Using VASP with r2SCAN+rVV10, the electron affinity and band gap of 13 films that contain lithium were calculated, and they are listed in the following table. The crystal structures had been relaxed with PBEsol before these calculations.

| crystal | crystal structure | film | electron affinity (eV) | band gap (eV) |
|---|---|---|---|---|
| LiGaS2(11-20) | – | 8 Å, S at the surface | 3.80 | 2.568 |
| Li2Ga2TeS3(11-20) | – | 8 Å, Te at the surface | 3.97 | 2.086 |
| LiHC2O2(010) | P-1 | 4.7 Å | 3.31 | 3.190 |
| LiMgN(101) | P4_2/mmc | 11.5 Å | 1.81 | 1.553 |
| Li2Ga2SeS3(11-20) | – | 8 Å, Se at the surface | 3.89 | 2.400 |
| Li2AlGaO4(010) | C2/m | 4.3 Å | 3.10 | 2.501 |
| Na2LiN3O6(010) | Imm2 | 10.3 Å | 2.71 | 2.774 |
| LiAgCl2(001) | – | 11 Å, Li at the surface | 2.93 | 2.570 |
| LiBr(10-10) | wurtzite | 3.6 Å | 1.45 | 6.086 |
| Li2SnO3(100) | Cmc2_1 | 10.1 Å | 3.69 | 2.837 |
| Li3Ag2I5(001) | – | 15 Å, Ag at the surface | 3.86 | 1.331 |
| LiSbTe2(11-20) | P-3m1 | 8.5 Å | 4.13 | 0.694 |
| LiI(001) | – | 15 Å, Li at the surface | 1.21 | 5.055 |

As a tendency, the band gap decreases as the electron affinity increases, so crystals with a larger electron affinity mostly show a smaller band gap. An exception is Li2SnO3(100), whose electron affinity of 3.69 eV is larger than that of LiMgN(101) (1.81 eV), while its band gap, 2.837 eV, is larger than that of LiMgN(101), 1.553 eV. The largest electron affinity belongs to LiSbTe2(11-20), at 4.13 eV, while LiI(001) has the smallest, at 1.21 eV.